**Results for crystals of two elements: minimum direct gaps**

We calculated minimum direct gaps for 12 crystals of two elements with TASK in GPAW, and the results are collected in the table below. The geometries were taken as relaxed with HSE06, a different method from the one used for these results. The average atomic mass needs no calculation of this kind, since the formula fixes it.

```
crystal  structure  mean atomic mass (u)  minimum direct gap (eV)
PbTe     rock salt                 167.4                    1.673
CdTe      wurtzite                 120.0                    1.956
HfSe2     P4_2/nmc                 112.1                    1.322
Ga2Te5        I4/m                 111.1                    1.801
ZnTe        P6_3mc                  96.5                    2.537
BaO      NiAs type                  76.7                    3.906
Cu2Se        Pn-3m                  68.7                    2.261
SnO2         Fd-3m                  50.2                    3.662
ZnS       wurtzite                  48.7                    3.832
ZnO2          Pa-3                  32.5                    3.831
MgS      NiAs type                  28.2                    6.264
TiO2      I4_1/amd                  26.6                    3.333
```

For minimum direct gap, the range runs from 1.322 eV for HfSe2 up to 6.264 eV for MgS. In most cases a higher mean atomic mass goes along with a smaller minimum direct gap. BaO and TiO2 are a case where it does not hold. BaO has 76.7 u for mean atomic mass and TiO2 has 26.6 u, yet the minimum direct gap of BaO is larger, at 3.906 eV against 3.333 eV.